Elastic constant C13, Young's modulus, elastic constant C12 and effective hole mass across crystals of two elements

Calculated elastic constant C13, Young's modulus, elastic constant C12 and effective hole mass for 8 crystals of two elements. Method: rev-vdW-DF2. Code: VASP.

\begin{tabular}{lrrrr}
\hline
crystal & C13 (GPa) & Young's modulus (GPa) & C12 (GPa) & hole mass (mₑ) \\
\hline
HgS (P3\_221) & 16.58 & 34 & 9.0 & 1.158 \\
NiCl2 (R-3m) & 11.13 & 43 & 29.3 & 1.251 \\
GaS (P6\_3/mmc) & 9.97 & 53 & 28.2 & 0.378 \\
SiS2 (P4\_2/nmc) & 11.04 & 53 & -7.4 & 0.923 \\
AlSb (wurtzite) & 24.36 & 70 & 35.4 & 0.200 \\
MoTe2 (P6\_3/mmc) & 12.15 & 74 & 31.5 & 1.493 \\
WS2 (R3m) & 13.80 & 102 & 54.7 & 0.676 \\
PdO2 (CdI2 type) & 29.90 & 115 & 82.9 & 3.259 \\
\hline
\end{tabular}

Effective hole mass and elastic constant C13 do not follow each other here in any clear way. PdO2 has the largest effective hole mass in the table, 3.259 mₑ. AlSb has the smallest, 0.200 mₑ.